### Calculated substitution energy and maximum gap near the Fermi level for point defects in crystals that contain oxygen

The table lists the substitution energy and maximum gap near the Fermi level of 14 point defects in crystals that contain oxygen, calculated with PBEsol in the unnamed code.

| crystal | crystal structure | defect | substitution energy (eV) | max. gap near the Fermi level (eV) |
|---|---|---|---|---|
| MgSiO3 | C2/c | B-doped, cell of 40 atoms | 3.7 | 4.545 |
| ZnO | wurtzite | Mo-doped, cell of 36 atoms | 3.0 | 0.780 |
| YCuO2 | R-3m | S-doped, cell of 52 atoms | 2.9 | 2.506 |
| V2O5 | C2/c | Sn-doped, cell of 42 atoms | 4.5 | 1.492 |
| ZrO2 | P2_1/c | Gd-doped, cell of 24 atoms | 2.7 | 3.481 |
| SrTiO3 | I4/mcm | Ag-doped, cell of 40 atoms | 11.0 | 0.756 |
| AlAgO2 | R-3m | Ga-doped, cell of 28 atoms | 3.0 | 1.396 |
| Mg2ZnCdO4 | Pmm2 | B-doped, cell of 32 atoms | 0.3 | 1.057 |
| LaGaO3 | R-3c | Hg-doped, cell of 30 atoms | 6.5 | 2.463 |
| GeTe2O6 | P2_1/c | P-doped, cell of 36 atoms | 4.7 | 1.471 |
| SrHfO3 | Pnma | Zr-doped, cell of 40 atoms | 0.2 | 4.088 |
| LaAlO3 | R-3c | Ca-doped, cell of 40 atoms | 3.5 | 4.102 |
| MgZnO2 | R-3m | Cl-doped, cell of 28 atoms | 4.8 | 2.298 |
| GaIn3O6 | R3 | Zr-doped, cell of 40 atoms | -4.3 | 1.482 |

In this table the maximum gap near the Fermi level and the substitution energy show no clear relation.